Entries: 14 crystals that contain cadmium. For each, elastic constant C11 and Debye temperature as calculated with PET-MAD-S 1.6 (UPET 0.3.1).

```json
[
  {"crystal": "Y3CdN", "structure": "Pm-3m", "C11 (GPa)": 163.4, "elastic Debye temperature (K)": 373.27},
  {"crystal": "MgZn2CdS4", "structure": "P-42m", "C11 (GPa)": 84.8, "elastic Debye temperature (K)": 306.86},
  {"crystal": "Cd2NF", "structure": "R-3m", "C11 (GPa)": 166.2, "elastic Debye temperature (K)": 261.36},
  {"crystal": "YCd", "structure": "CsCl type", "C11 (GPa)": 89.8, "elastic Debye temperature (K)": 247.78},
  {"crystal": "CdO", "structure": "zinc blende", "C11 (GPa)": 113.3, "elastic Debye temperature (K)": 191.89},
  {"crystal": "Zn2Cd2Te3Se", "structure": "R3m", "C11 (GPa)": 71.8, "elastic Debye temperature (K)": 191.80},
  {"crystal": "CdPbAs2", "structure": "I-42d", "C11 (GPa)": 65.1, "elastic Debye temperature (K)": 185.99},
  {"crystal": "Cd3TeSeS", "structure": "P3m1", "C11 (GPa)": 70.6, "elastic Debye temperature (K)": 183.63},
  {"crystal": "CdAg2Au", "structure": "P-3m1", "C11 (GPa)": 119.5, "elastic Debye temperature (K)": 177.70},
  {"crystal": "CdSn2As2", "structure": "R-3m", "C11 (GPa)": 88.6, "elastic Debye temperature (K)": 173.60},
  {"crystal": "Cd2HgSeS2", "structure": "I-4m2", "C11 (GPa)": 78.6, "elastic Debye temperature (K)": 171.58},
  {"crystal": "CdTe", "structure": "P3_121", "C11 (GPa)": 61.2, "elastic Debye temperature (K)": 171.14},
  {"crystal": "CdHgTeS", "structure": "R3m", "C11 (GPa)": 68.9, "elastic Debye temperature (K)": 162.68},
  {"crystal": "Cd2HgTe2Se", "structure": "P3m1", "C11 (GPa)": 60.7, "elastic Debye temperature (K)": 143.02}
]
```

Crystals with a higher elastic constant C11 mostly have a higher Debye temperature as well. Exception: CdAg2Au has the higher elastic constant C11 (119.5 GPa vs 84.8 GPa for MgZn2CdS4), but its Debye temperature is lower (177.70 K vs 306.86 K).

The 3 crystals that contain mercury average 159.09 K in Debye temperature. The others average 224.09 K. Y3CdN has the highest Debye temperature in the table, 373.27 K. Cd2HgTe2Se has the lowest, 143.02 K.